# The minimum direct gaps of crystals that contain lithium

For this report, the minimum direct gaps of 11 crystals that contain lithium were calculated with PBE+D3(BJ) using VASP 6.6.1, and the results are collected in the following table. Unlike the other columns, the mean atomic mass was not calculated but taken from the formula of each crystal.

| crystal | structure | mean atomic mass (u) | minimum direct gap (eV) |
|---|---|---|---|
| Li2Nb4O11 | C2/m | 33 | 2.679 |
| LiLaPCl | R3m | 53 | 2.197 |
| LiBiCl4 | C2/m | 60 | 3.059 |
| LiBH8O7 | P-1 | 8 | 4.051 |
| LiGeH3O3 | Pna2_1 | 16 | 3.950 |
| LiYH2F2 | R3m | 23 | 3.510 |
| LiInNCl | R3m | 43 | 1.078 |
| LiH3CO3 | Pna2_1 | 9 | 5.211 |
| SrLi4Se2F2 | P4/mmm | 35 | 1.579 |
| Li3AuH4O4 | Cm | 24 | 2.930 |
| LiICl2 | R-3m | 51 | 2.004 |

Crystals with a higher mean atomic mass tend to have a smaller minimum direct gap, although this is a general tendency and not a strict rule. When LiBiCl4 and SrLi4Se2F2 are compared, the tendency is reversed: LiBiCl4 has the higher mean atomic mass, 60 u against 35 u, yet its minimum direct gap is larger, 3.059 eV against 1.579 eV. A mean minimum direct gap of 3.930 eV is found for the 5 crystals that contain hydrogen, against 2.099 eV for all the others. At 5.211 eV, the minimum direct gap of LiH3CO3 is the largest in the table, whereas LiInNCl has the smallest minimum direct gap, with 1.078 eV.